For 18 crystals of space group R3m, minimum direct gaps were calculated with LDA (VWN) using FLEUR MaX-R8.1. The results are tabulated below. Structural relaxation preceded these calculations and was done with PBE+D3(BJ). Unlike the other columns, the mean atomic mass comes from the formula alone.

| crystal | minimum direct gap (eV) | mean atomic mass (u) |
|---|---|---|
| Mg2SbI | 0.180 | 74 |
| GaInTeSe | 0.223 | 98 |
| Mg2PBr | 0.245 | 40 |
| Bi4Te3S3 | 0.275 | 131 |
| BiSbS3 | 0.282 | 85 |
| Bi2Te2Se | 0.288 | 150 |
| LaYGeI2 | 0.357 | 111 |
| SiPbCS | 0.416 | 70 |
| Sb2TeSeS | 0.416 | 96 |
| GaSe | 0.562 | 74 |
| Mg2AsI | 0.638 | 63 |
| Bi2TeSeS | 0.692 | 131 |
| Mg2PI | 0.964 | 52 |
| GaBP2 | 1.204 | 36 |
| MoTeS | 1.235 | 85 |
| WTeSe | 1.403 | 130 |
| W3MoS8 | 1.605 | 75 |
| MoSeS | 1.669 | 69 |

MoSeS has the largest minimum direct gap in the table, 1.669 eV. The smallest minimum direct gap, 0.180 eV, belongs to Mg2SbI. The mean atomic mass varies without clear regard to the minimum direct gap.